## Calculated density and volume per atom for crystals that contain hydrogen

Below you find the density and volume per atom for 7 crystals that contain hydrogen. The numbers are calculated values. We used PBE in VASP. The column for mean atomic mass needs no calculation. The formula gives it directly.

```
crystal,structure,mean atomic mass (u),density (g/cm³),volume per atom (Å³)
MgH2,Cmc2_1,8.8,1.5,9.8
Ca2H3,P6/mmm,16.6,1.5,17.8
Mg2H,antifluorite,16.5,1.6,17.0
Ti3H2,P-4m2,29.1,4.3,11.1
Ce2CoH,P6_3/mmc,85.0,5.7,24.6
CsTlH2,P4/mmm,84.8,6.1,23.2
Hf5H2,I4/mmm,127.8,11.9,17.9
```

Crystals with a higher mean atomic mass tend to have a larger volume per atom as well. Compare Ti3H2 with Ca2H3. The mean atomic mass is 29.1 u for Ti3H2 and 16.6 u for Ca2H3. By the tendency, you would expect the opposite of what we find: the volume per atom of Ti3H2 is smaller, 11.1 Å³ against 17.8 Å³. The volume per atom spans a range from 9.8 Å³ for MgH2 to 24.6 Å³ for Ce2CoH.